### Bromine-doped crystals: calculated change in volume per atom and substitution energy

The table below collects the calculated change in volume per atom and substitution energy of 15 bromine-doped crystals, obtained with r2SCAN in the unnamed plane-wave code.

```
crystal       crystal structure                      defect  change in volume (%)  substitution energy (eV)
BaTiO3                      R3m  Br-doped, cell of 35 atoms                   5.1                      5.00
CaO                   rock salt  Br-doped, cell of 32 atoms                   4.9                      6.12
SrTiO3                   I4/mcm  Br-doped, cell of 40 atoms                   4.7                      5.43
ZnCd5Se2S4                   Cm  Br-doped, cell of 24 atoms                   3.5                      1.13
CuInS2                    P-4m2  Br-doped, cell of 32 atoms                   3.0                      1.26
ZnS                      P6_3mc  Br-doped, cell of 32 atoms                   2.9                      2.46
Ga2HgSe4                    I-4  Br-doped, cell of 35 atoms                   2.6                      0.80
In2CuAsSe2                I-4m2  Br-doped, cell of 30 atoms                   2.5                      0.72
CdAg2SnSe2S2               Fmm2  Br-doped, cell of 32 atoms                   2.2                      0.33
AlCuSe2                   I-42d  Br-doped, cell of 32 atoms                   1.8                      2.05
PdS                      P4_2/m  Br-doped, cell of 32 atoms                   1.7                      0.80
Mg2SeS                      R3m  Br-doped, cell of 32 atoms                   1.3                      2.16
Cd5Te2SeS2                  R3m  Br-doped, cell of 30 atoms                   0.6                      0.11
GeSnSb2Te5                   Cm  Br-doped, cell of 36 atoms                   0.4                     -0.84
In4SeS3                      Pm  Br-doped, cell of 32 atoms                  -1.3                      0.56
```

A higher substitution energy is, for the most part, accompanied by a larger change in volume per atom. For Br-doped Mg2SeS, the substitution energy of 2.16 eV exceeds the 0.80 eV of Br-doped Ga2HgSe4, yet its change in volume per atom is smaller, 1.3 % against 2.6 %, contrary to the trend. Here the defects carry no charge, and their energies assume exchange of atoms with the pure elements.